For 6 crystals of space group P-3m1 that contain sulfur, density and volume per atom were computed at the r2SCAN+rVV10 level using the unnamed code and are summarized in the table. The mean atomic masses listed are formula-based values, not calculation results.

| crystal | mean atomic mass (u) | density (g/cm³) | volume per atom (Å³) |
|---|---|---|---|
| In4SeS | 95.1 | 6.18 | 25.56 |
| Sb4SeS | 99.7 | 6.02 | 27.49 |
| Bi4SeS | 157.8 | 8.73 | 30.04 |
| As4SeS | 68.5 | 5.28 | 21.54 |
| ZrSi3S8 | 36.0 | 3.06 | 19.53 |
| Zr3SiS8 | 46.5 | 3.55 | 21.77 |

- The volume per atom ranges from 19.53 Å³ for ZrSi3S8 to 30.04 Å³ for Bi4SeS.
- The data show a general trend of volume per atom rising with mean atomic mass.
- For As4SeS and Zr3SiS8 the trend does not hold: As4SeS has the higher mean atomic mass (68.5 u, 46.5 u for Zr3SiS8), and its volume per atom of 21.54 Å³ is smaller than the 21.77 Å³ of Zr3SiS8.
- The homologous series As4SeS 21.54 Å³, Sb4SeS 27.49 Å³, Bi4SeS 30.04 Å³ shows a monotonic increase of volume per atom.